Crystals of space group P-3: calculated formation energy, lattice parameter a and band gap

Listed below are 9 crystals of space group P-3 together with their formation energy, lattice parameter a and band gap. These values were obtained from calculations with PBEsol performed in Quantum ESPRESSO.

| crystal | formation energy (eV/atom) | a (Å) | band gap (eV) |
|---|---|---|---|
| BaAl2Si2O8 | -3.07 | 5.2935 | 5.0 |
| Ta4CN | -0.87 | 5.3114 | 0.0 |
| BaGa2Si2O8 | -2.61 | 5.3304 | 4.2 |
| BaIn2Si2O8 | -2.42 | 5.4774 | 3.1 |
| BaSc2Si2O8 | -3.19 | 5.4885 | 4.6 |
| Na2SnAs2S6 | -0.57 | 6.5322 | 0.9 |
| Tl2SnAs2S6 | -0.31 | 6.6473 | 0.9 |
| K2SnAs2S6 | -0.63 | 6.6616 | 1.2 |
| Y6Fe3Cu | 0.12 | 7.4765 | 0.0 |

The formation energy ranged from -3.19 eV/atom for BaSc2Si2O8 to 0.12 eV/atom for Y6Fe3Cu. The formation energy and the band gap tended to move in opposite directions: where the formation energy was higher, the band gap was usually smaller.

This did not hold for Na2SnAs2S6 and Ta4CN. The formation energy of Na2SnAs2S6, -0.57 eV/atom, exceeded that of Ta4CN, -0.87 eV/atom, but the band gap of Na2SnAs2S6 was larger, at 0.9 eV against 0.0 eV. For the series BaAl2Si2O8 -3.07 eV/atom, BaGa2Si2O8 -2.61 eV/atom, BaIn2Si2O8 -2.42 eV/atom, which differed only in one element taken from successive periods of the same group, the formation energy increased each time.

Band gaps calculated with PBEsol are usually smaller than measured ones.